**Change in volume per atom and distance to the site's neighbours of point defects in crystals that contain cadmium**

The change in volume per atom and distance to the site's neighbours of 9 point defects in crystals that contain cadmium follow. They were calculated with SevenNet, using SevenNet-l3i5+D3(BJ).

| crystal | crystal structure | defect | change in volume (%) | mean distance to neighbours (Å) |
|---|---|---|---|---|
| CdH2O2 | P-3m1 | 25% Ag | -0.49 | 2.3472 |
| ZnCdO2 | P3m1 | 11.1% In | -0.37 | 2.0739 |
| CdTe | wurtzite | 12.5% Ge | -1.74 | 2.5913 |
| MgZnCd2O4 | Pm | 6.25% As | 3.98 | 2.4356 |
| Mg6CdO7 | R-3m | 14.3% Cl | 15.95 | 2.6366 |
| Cd3TeSe2 | P6_3mc | Zn-doped, cell of 36 atoms | -1.29 | 2.5033 |
| CdPSe3 | R-3 | 12.5% S | 0.41 | 2.2527 |
| MgCdHgTe3 | P3m1 | Ga-doped, cell of 24 atoms | -0.77 | 2.6936 |
| MgZn2CdO4 | P3m1 | 12.5% N | -0.08 | 2.0578 |

Sorting by distance to the site's neighbours gives no clear order in the change in volume per atom. The change in volume per atom is largest for Mg6CdO7 with 14.3% Cl, 15.95 %, and smallest for CdTe with 12.5% Ge, -1.74 %. Of the crystals listed, 4 contain magnesium. Mean change in volume per atom: 4.77 %. Mean for the remainder: -0.70 %.